### Computed outward shift of the neighbours and maximum shift of a host atom of selected silicon vacancies

This table contains calculated values of outward shift of the neighbours and maximum shift of a host atom for 8 silicon vacancies. All calculations were done in MACE 0.3.16 using MACE-MPA-0.

| crystal | crystal structure | defect | mean outward shift of neighbours (Å) | max. shift of a host atom (Å) |
|---|---|---|---|---|
| Si5Ge3 | P3m1 | Si vacancy (site 4 of 5), cell of 31 atoms | 0.48 | 0.69 |
| Si3Ge3N8 | C2 | Si vacancy (site 1 of 2), cell of 27 atoms | 0.20 | 0.83 |
| CoNi2Si6 | P-3m1 | Si vacancy (next to 4 Ni), cell of 35 atoms | 0.04 | 0.07 |
| Ni3Si | Cu3Au type | Si vacancy, cell of 31 atoms | 0.00 | 0.00 |
| Ti3MoSi8 | C222 | Si vacancy (next to 5 Si and 5 Ti), cell of 35 atoms | -0.01 | 0.11 |
| HfSi2 | Cmcm | Si vacancy (next to 6 Hf and 2 Si), cell of 29 atoms | -0.03 | 0.24 |
| Si7Ge | P-43m | Si vacancy (next to 4 Si), cell of 31 atoms | -0.27 | 0.28 |
| Si11Sn | R3 | Si vacancy (site 6 of 7), cell of 47 atoms | -0.31 | 0.44 |

A clear trend of the maximum shift of a host atom with the outward shift of the neighbours is not found for these crystals. With 0.83 Å, the Si vacancy in Si3Ge3N8 has the largest maximum shift of a host atom in the table, while the Si vacancy in Ni3Si has the smallest, 0.00 Å.